The data cover 9 crystals of space group P4/mmm that contain carbon. For each one the table gives the mean nearest-neighbour distance, density and lattice parameter c. We calculated them with TPSS, using VASP.

```
crystal  mean nearest-neighbour distance (Å)  density (g/cm³)  c (Å)
TaNbC2                                2.2453            10.92   4.49
HfTaC2                                2.2700            13.54   4.54
HfAlC2                                2.2371             8.29   4.47
NbAlC2                                2.1921             5.64   4.41
TiTaCN                                2.1819            10.14   4.38
TiTaC2                                2.2014             9.80   4.40
ZrHfC2                                2.3375             9.55   4.68
ZrAlC2                                2.2342             5.02   4.47
ZrTaC2                                2.2850            10.24   4.57
```

ZrHfC2 has the largest lattice parameter c in the table, 4.68 Å. TiTaCN has the smallest lattice parameter c, 4.38 Å. As a rule of thumb, a larger lattice parameter c comes with a larger mean nearest-neighbour distance in this table. Some crystals do not follow it. NbAlC2 is an exception. Its lattice parameter c is larger than that of TiTaC2 (4.41 Å against 4.40 Å). Yet its mean nearest-neighbour distance is smaller: 2.1921 Å against 2.2014 Å. Replacing one element by the next one down its group does not move the lattice parameter c steadily in one direction: TiTaC2 4.40 Å, ZrTaC2 4.57 Å, HfTaC2 4.54 Å. Of the crystals listed, 3 contain zirconium. On average their lattice parameter c is 4.57 Å. The other crystals average 4.45 Å.